**Crystals that contain oxygen: volume per atom and minimum optical phonon frequency**

For 8 crystals that contain oxygen, the volume per atom and minimum optical phonon frequency were calculated with PET-MAD-S 1.6+D3(BJ). The calculations were done in UPET 0.3.1. The table shows the results.

| crystal | volume per atom (Å³) | min. optical phonon at Γ (cm⁻¹) |
|---|---|---|
| NaTaO3 (R-3) | 12.552 | 104 |
| GeSnO4 (Cmmm) | 10.607 | 132 |
| BaZrO3 (cubic perovskite) | 14.716 | 110 |
| GeO2 (P6_222) | 16.302 | -122 |
| Ca2SnO4 (Pbam) | 12.874 | 107 |
| LiCoO2 (R-3m) | 7.872 | 246 |
| WMoO4 (P-3m1) | 11.611 | 16 |
| LiTaO3 (R-3) | 10.903 | 111 |

The volume per atom ranges from 7.872 Å³ for LiCoO2 to 16.302 Å³ for GeO2. In most cases, a higher minimum optical phonon frequency goes with a smaller volume per atom. The trend does not hold for BaZrO3 and WMoO4. BaZrO3 has a minimum optical phonon frequency of 110 cm⁻¹, while WMoO4 has 16 cm⁻¹. However, BaZrO3 has a volume per atom of 14.716 Å³, which is larger than the 11.611 Å³ of WMoO4. In minimum optical phonon frequency, BaZrO3 and LiTaO3 are very close, at 110 cm⁻¹ and 111 cm⁻¹. In volume per atom, they are far apart, at 14.716 Å³ and 10.903 Å³.

A negative entry in this table should be read as an imaginary frequency. If a structure has an imaginary frequency, it is not stable in this form.